### Maximum atomic spin moment and volume per atom of crystals of space group P4/mmm

The maximum atomic spin moment and volume per atom given here for 13 crystals of space group P4/mmm are results of LDA calculations run in VASP 6.6.1.

| crystal | max. spin moment of an atom (μB) | volume per atom (Å³) |
|---|---|---|
| Al2CoNi | 0.00 | 11.206 |
| HfTa2Fe | 0.55 | 16.143 |
| MnNi | 3.23 | 11.306 |
| Mn3FePt12 | 3.56 | 14.212 |
| CoPd6Si | 1.95 | 13.504 |
| CsCeO2 | 0.23 | 21.219 |
| CrAl2Fe | 2.19 | 12.095 |
| Ba2NbRuO6 | 0.32 | 12.751 |
| CoAu6Si | 1.43 | 15.712 |
| FePt3 | 3.05 | 14.041 |
| Sr2ZrMnO6 | 2.59 | 12.268 |
| Fe2Ni2Pd5Si | 2.75 | 12.672 |
| SrCoSO2 | 1.60 | 13.254 |

The largest maximum atomic spin moment in the table belongs to Mn3FePt12, at 3.56 μB, and the smallest to Al2CoNi, at 0.00 μB. Within this table, the maximum atomic spin moment cannot be read from the volume per atom. The 3 crystals that contain manganese have a mean maximum atomic spin moment of 3.13 μB. The others have a mean maximum atomic spin moment of 1.41 μB.